Below are the Poisson's ratio and shear modulus of 12 crystals that contain phosphorus. All values come from calculations with PET-MAD-S 1.6 in UPET.

```
crystal     structure  Poisson's ratio  shear modulus (GPa)
Rb2K2ZnP2         R3m           0.3041                  8.1
WMoSbP3            Cm           0.2026                110.8
AlIn4As2P3        R3m           0.2957                 30.3
Al2GaAs2P          P1           0.2501                 42.0
Ga6SbPTe4        C2/m           0.2685                 30.1
Al3Ga2P4N        Imm2           0.2379                 57.9
AlIn2SbP2       P-3m1           0.3398                 25.4
B8Sb3As2P3       P3m1           0.1830                108.6
Al2InAsP4        P3m1           0.3258                 27.7
Al3PN2           P3m1           0.2783                 75.6
KZrPBr2         P-6m2           0.3661                 11.6
Al3Ga3AsP5       P3m1           0.2479                 47.3
```

Crystals with a higher Poisson's ratio tend to have a lower shear modulus, though not without exception. Compare AlIn2SbP2 with Rb2K2ZnP2: the Poisson's ratio is higher for AlIn2SbP2 (0.3398) than for Rb2K2ZnP2 (0.3041), while the shear modulus of AlIn2SbP2 (25.4 GPa) is higher than that of Rb2K2ZnP2 (8.1 GPa). This is an exception to the tendency.